Table of mean nearest-neighbour distance and surface energy for films that contain vanadium

The table below gives mean nearest-neighbour distance and surface energy for 8 films that contain vanadium, all calculated with PET-MAD-S 1.6 using UPET 0.3.1.

\begin{tabular}{lrrrr}
\hline
crystal & crystal structure & film & mean nearest-neighbour distance (Å) & surface energy (J/m²) \\
\hline
VTlO3(010) & Pbcm & 16.4 Å & 1.890 & 0.27 \\
V2Zn2O7(110) & C2/m & 5.0 Å & 1.762 & 0.46 \\
VO2(001) & rutile & 6.8 Å & 1.829 & 1.36 \\
V5S4(101) & I4/m & 11.8 Å & 2.324 & 1.59 \\
VAl(110) & P4/mmm & 11.3 Å & 2.609 & 1.92 \\
TiVSi4(110) & F222 & 4.1 Å & 2.444 & 2.00 \\
VSi2(0001) & P6\_422 & 10.6 Å & 2.458 & 2.34 \\
ZrVSi(100) & P4/nmm & 3.7 Å & 2.544 & 2.54 \\
\hline
\end{tabular}

Of all entries, VAl(110) has the largest mean nearest-neighbour distance, at 2.609 Å, and V2Zn2O7(110) has the smallest, at 1.762 Å. Crystals with a higher surface energy mostly have a larger mean nearest-neighbour distance as well, though not in every case. One exception is VSi2(0001): its surface energy is higher than that of VAl(110) (2.34 J/m² against 1.92 J/m²), yet its mean nearest-neighbour distance is smaller (2.458 Å against 2.609 Å).